# The mean nearest-neighbour distance, Fermi velocity, density and density of states near the Fermi level of crystals that contain indium

Each of the 11 crystals that contain indium in this table comes with its mean nearest-neighbour distance, Fermi velocity, density and density of states near the Fermi level, as calculated with PBEsol in GPAW 26.7.0.

```
crystal      structure  mean nearest-neighbour distance (Å)  mean Fermi velocity (×10⁵ m/s)  density (g/cm³)  DOS within 0.2 eV of the Fermi level (states/eV per atom)
MnInNiPt         F-43m                               2.6738                             5.4             11.9                                                        0.6
InS          NiAs type                               2.8000                             6.8              5.6                                                        0.3
In2PN           P4/mmm                               2.5449                             5.2              6.9                                                        0.4
InPdSn2          P-3m1                               2.7450                             7.3              8.1                                                        0.4
InGe             I-4m2                               2.8132                            10.4              7.1                                                        0.5
In2Sn             C2/m                               3.2844                            11.7              7.5                                                        0.5
InAuPdSb          P3m1                               2.7434                             8.5             10.7                                                        0.4
AlInAu    half-Heusler                               2.7182                            12.3              9.1                                                        0.3
InHg3           I4/mmm                               3.0700                            12.5             12.5                                                        0.3
LiIn2Ag          F-43m                               2.9425                            11.0              7.3                                                        0.3
InCdTeSe        P4/mmm                               2.9169                            11.7              7.1                                                        0.2
```

Crystals with a larger mean nearest-neighbour distance tend to have a higher Fermi velocity as well, though not in every case. InGe and AlInAu go against this trend. InGe has the larger mean nearest-neighbour distance (2.8132 Å against 2.7182 Å), yet its Fermi velocity is lower, at 10.4 ×10⁵ m/s against 12.3 ×10⁵ m/s. In2Sn has the largest mean nearest-neighbour distance in the table, at 3.2844 Å, and In2PN the smallest, at 2.5449 Å.